The table lists the electron affinity, ionisation energy and surface energy of 14 films that contain cobalt, calculated with PBEsol in GPAW.

| crystal | crystal structure | film | electron affinity (eV) | ionisation energy (eV) | surface energy (J/m²) |
|---|---|---|---|---|---|
| Cs2ScCoBr6(10-10) | P-3m1 | 19.7 Å | 2.43 | 3.3 | 0.100 |
| ScCoTe(110) | half-Heusler | 4.2 Å | 3.31 | 3.5 | 1.341 |
| Y2CoAgSb2(11-20) | R3m | 9.1 Å | 3.48 | 3.6 | 1.208 |
| ZrCoBi(110) | half-Heusler | 8.7 Å | 3.88 | 4.1 | 1.688 |
| NbCoPb(110) | half-Heusler | 10.6 Å | 4.33 | 4.3 | 2.074 |
| NbCoSn(110) | half-Heusler | 8.3 Å | 4.36 | 4.4 | 2.365 |
| CoAgO2(11-20) | R-3m | 5.7 Å | 4.41 | 4.5 | 1.524 |
| Ti2CoAuGe2(100) | Pmn2_1 | 3.8 Å | 4.48 | 4.6 | 1.633 |
| CoSbS(001) | P2_13 | 8.6 Å | 4.64 | 4.8 | 1.085 |
| CoNiCuRu(100) | I-4m2 | 3.6 Å | 4.80 | 4.8 | 2.410 |
| CoAs2(010) | P2_1/c | 11.6 Å | 4.87 | 5.0 | 1.512 |
| CoPtSeO(11-20) | R3m | 6.1 Å | 4.96 | 5.0 | 0.782 |
| CoSbO4(110) | Imma | 6.3 Å | 5.22 | 5.7 | 1.081 |
| CdCoF4(010) | Cmmm | 6.9 Å | 5.38 | 5.4 | 0.411 |

CdCoF4(010) has the largest electron affinity (5.38 eV) and Cs2ScCoBr6(10-10) the smallest (2.43 eV). For most crystals in the table, a higher ionisation energy corresponds to a larger electron affinity. The trend is broken by CoSbO4(110) and CdCoF4(010). With 5.7 eV, CoSbO4(110) has a higher ionisation energy than CdCoF4(010) with 5.4 eV, but the electron affinity of CoSbO4(110) (5.22 eV) is smaller than that of CdCoF4(010) (5.38 eV).